## Band gap and minimum optical phonon frequency of crystals that contain molybdenum

Listed below are 10 crystals that contain molybdenum together with their band gap and minimum optical phonon frequency. The values come from r2SCAN+D3(BJ) calculations performed in the unnamed code.

```
crystal    structure  band gap (eV)  min. optical phonon at Γ (cm⁻¹)
MoSiC2        P6_3mc           0.00                            84.54
TaMoSe2S2      P-6m2           0.00                            22.81
MoSiSn        P3_212           0.28                           113.64
MoTeSe         P-6m2           0.54                            25.30
MoO2             R3m           0.70                           480.47
WMoO4             Cm           0.89                           198.78
W2MoS6          P3m1           0.90                            21.85
MoSeS            R3m           0.92                           209.95
WMo3Se8        P-6m2           0.98                            16.77
MoS2             R3m           1.00                           289.40
```

Averaged over the 3 crystals that contain tungsten, the band gap is 0.92 eV. The remaining crystals average 0.49 eV. The band gaps and minimum optical phonon frequencies listed here do not follow each other in any evident way.